# Calculated minimum direct gap, density and volume per atom of crystals that contain fluorine

For 8 crystals that contain fluorine, the table gives the minimum direct gap, density and volume per atom. These are calculated values, obtained with TPSS in VASP. Unlike the other columns, the mean atomic mass comes from the formula alone and needs no calculation.

| crystal | structure | minimum direct gap (eV) | density (g/cm³) | volume per atom (Å³) | mean atomic mass (u) |
|---|---|---|---|---|---|
| HfTeF2 | P4/mmm | 0.3 | 6.04 | 23.7 | 86.0 |
| Sr2Cu2SeSF2 | P4mm | 1.5 | 5.33 | 17.6 | 56.4 |
| Rb2AlAuF6 | Fm-3m | 1.5 | 5.17 | 16.3 | 50.9 |
| Sr2Li2SeSF2 | P4mm | 3.4 | 3.80 | 18.5 | 42.3 |
| KCdF3 | cubic perovskite | 4.9 | 3.93 | 17.6 | 41.7 |
| Rb2KAlF6 | Fm-3m | 6.9 | 3.41 | 17.1 | 35.1 |
| Rb2NaAlF6 | Fm-3m | 7.3 | 3.73 | 14.9 | 33.5 |
| MgF2 | rutile | 7.3 | 3.11 | 11.1 | 20.8 |

As a rough rule in this set, the higher the mean atomic mass, the larger the volume per atom, with some pairs breaking the pattern. The trend does not hold for Rb2AlAuF6 compared with KCdF3. Although Rb2AlAuF6 has the higher mean atomic mass, 50.9 u against 41.7 u, its volume per atom of 16.3 Å³ is smaller than the 17.6 Å³ of KCdF3. At 23.7 Å³, HfTeF2 tops the table in volume per atom, while MgF2 sits at the bottom with 11.1 Å³.